## Table of surface energy and net spin moment per atom, films that contain cobalt

This table holds surface energy and net spin moment per atom for 9 films that contain cobalt, all calculated in GPAW 26.7.0 at the LDA level.

<table>
<tr><th>crystal</th><th>crystal structure</th><th>film</th><th>surface energy (J/m²)</th><th>net moment per atom (μB)</th></tr>
<tr><td>Co3Cu2(001)</td><td>Immm</td><td>18.2 Å</td><td>3.325</td><td>0.93</td></tr>
<tr><td>CoIrRu(11-20)</td><td>P3m1</td><td>5.3 Å</td><td>3.312</td><td>0.40</td></tr>
<tr><td>CoRh(100)</td><td>Pmmn</td><td>9.1 Å</td><td>3.041</td><td>0.99</td></tr>
<tr><td>MnCoSi(010)</td><td>Pnma</td><td>7.1 Å</td><td>2.981</td><td>1.13</td></tr>
<tr><td>MnCo2Si(110)</td><td>Heusler</td><td>3.9 Å</td><td>2.583</td><td>1.05</td></tr>
<tr><td>Co2Pd(11-20)</td><td>CdI2 type</td><td>6.4 Å</td><td>2.480</td><td>1.28</td></tr>
<tr><td>CoPd(10-10)</td><td>P-3m1</td><td>6.8 Å</td><td>2.119</td><td>1.05</td></tr>
<tr><td>CoAg(11-20)</td><td>WC type</td><td>5.3 Å</td><td>1.549</td><td>0.84</td></tr>
<tr><td>In2CoNi(110)</td><td>P4/mmm</td><td>4.3 Å</td><td>1.357</td><td>0.25</td></tr>
</table>

The largest net spin moment per atom in the table belongs to Co2Pd(11-20) (1.28 μB), the smallest to In2CoNi(110) (0.25 μB). In this set, net spin moment per atom does not follow surface energy in any clear way. Compare Co3Cu2(001) and CoIrRu(11-20): surface energy nearly equal at 3.325 J/m² and 3.312 J/m², net spin moment per atom well apart at 0.93 μB and 0.40 μB.